### Mean nearest-neighbour distance, density and formation energy for a set of crystals of space group Imm2 that contain sulfur

Using UPET with PET-OMAD-S, we calculated the mean nearest-neighbour distance, density and formation energy of 12 crystals of space group Imm2 that contain sulfur. Here are the numbers. The mean atomic mass needs no calculation of this kind, since the formula fixes it.

| crystal | mean nearest-neighbour distance (Å) | mean atomic mass (u) | density (g/cm³) | formation energy (eV/atom) |
|---|---|---|---|---|
| Sc2GeSe2S2 | 2.566 | 55 | 4.28 | −1.309 |
| ZrHfSi2SeS | 2.621 | 73 | 7.07 | −1.211 |
| Sc2GeTe2S2 | 2.568 | 69 | 4.76 | −1.048 |
| Mg4Te2SeS | 2.689 | 58 | 4.29 | −1.037 |
| MgCd2Se2S | 2.521 | 73 | 4.64 | −0.822 |
| Zn3SeS2 | 2.337 | 57 | 4.65 | −0.772 |
| Na2Bi2SeS3 | 2.809 | 80 | 5.60 | −0.733 |
| Zn5TeSe2S2 | 2.410 | 68 | 5.08 | −0.653 |
| Cd3SeS2 | 2.540 | 80 | 5.15 | −0.608 |
| Sn2Pb6SeS7 | 2.896 | 112 | 7.25 | −0.521 |
| Hg3SeS2 | 2.559 | 124 | 7.80 | −0.190 |
| GaSbTeS2 | 2.446 | 77 | 4.32 | −0.168 |

Looking at the density, Hg3SeS2 comes out on top with 7.80 g/cm³, and Sc2GeSe2S2 comes last with 4.28 g/cm³. Crystals with a higher mean atomic mass tend to have a higher density as well, though not in every case. One exception is GaSbTeS2 compared with Zn5TeSe2S2: GaSbTeS2 has the higher mean atomic mass of the two (77 u against 68 u), yet its density is lower (4.32 g/cm³ against 5.08 g/cm³). A volume per atom of 29.5 Å³, against 22.1 Å³ for Zn5TeSe2S2, is what makes GaSbTeS2 the less dense crystal, despite its heavier atoms. The series Zn3SeS2 4.65 g/cm³, Cd3SeS2 5.15 g/cm³, Hg3SeS2 7.80 g/cm³ differs in one element only, taken further down the same group each time. The density goes up at each step. Calculations of this kind do not show whether all of these crystals can be made, and some of them exist only on paper.